# Ionisation energy, electron affinity and band gap results for films that contain fluorine

All values in this table were calculated with PBE0@PBE, using GPAW 26.7.0. It covers the ionisation energy, electron affinity and band gap of 15 films that contain fluorine. The geometries used were taken from prior relaxations with PBE.

<table>
<tr><th>crystal</th><th>crystal structure</th><th>film</th><th>ionisation energy (eV)</th><th>electron affinity (eV)</th><th>band gap (eV)</th></tr>
<tr><td>CsLaNF(11-20)</td><td>R3m</td><td>7.7 Å</td><td>2.97</td><td>0.770</td><td>2.20</td></tr>
<tr><td>YTeF(100)</td><td>P4/nmm</td><td>10.1 Å</td><td>5.11</td><td>2.664</td><td>2.45</td></tr>
<tr><td>MgF2(001)</td><td>Pa-3</td><td>5.0 Å</td><td>10.56</td><td>1.904</td><td>8.66</td></tr>
<tr><td>Ca2PbF6(10-10)</td><td>P-3m1</td><td>3.5 Å</td><td>9.12</td><td>2.866</td><td>6.26</td></tr>
<tr><td>HfAlN2F(11-20)</td><td>P-6m2</td><td>8.3 Å</td><td>5.06</td><td>2.721</td><td>2.34</td></tr>
<tr><td>KF(001)</td><td>rock salt</td><td>10.8 Å</td><td>8.17</td><td>0.404</td><td>7.77</td></tr>
<tr><td>SnF2(001)</td><td>P4_12_12</td><td>19.3 Å</td><td>7.01</td><td>1.998</td><td>5.01</td></tr>
<tr><td>Ca2ClF3(010)</td><td>–</td><td>8 Å, Cl at the surface</td><td>8.22</td><td>2.363</td><td>5.86</td></tr>
<tr><td>SrMgF4(010)</td><td>Cmc2_1</td><td>22.1 Å</td><td>10.16</td><td>0.926</td><td>9.24</td></tr>
<tr><td>Ca2HF3(010)</td><td>–</td><td>8 Å, H at the surface</td><td>6.58</td><td>1.116</td><td>5.46</td></tr>
<tr><td>CdF2(111)</td><td>fluorite</td><td>12.7 Å</td><td>10.40</td><td>4.546</td><td>5.85</td></tr>
<tr><td>NaHClF(11-20)</td><td>R3m</td><td>4.1 Å</td><td>8.95</td><td>1.541</td><td>7.41</td></tr>
<tr><td>SrCa2Cl2F4(110)</td><td>–</td><td>10 Å, Cl at the surface</td><td>9.96</td><td>2.379</td><td>7.58</td></tr>
<tr><td>Cs2GeF6(110)</td><td>Fm-3m</td><td>9.7 Å</td><td>10.31</td><td>1.450</td><td>8.86</td></tr>
<tr><td>Rb2SnF6(10-10)</td><td>P-3m1</td><td>21.4 Å</td><td>9.70</td><td>1.503</td><td>8.20</td></tr>
</table>

As a rule, where the ionisation energy was higher, the band gap was larger too. The trend did not hold for CdF2(111) compared with KF(001). Although CdF2(111) had the higher ionisation energy (10.40 eV versus 8.17 eV), its band gap (5.85 eV) was smaller than that of KF(001) (7.77 eV). Similar ionisation energy did not mean similar band gap here: CdF2(111) and Cs2GeF6(110) had 10.40 eV and 10.31 eV, but 5.85 eV and 8.86 eV.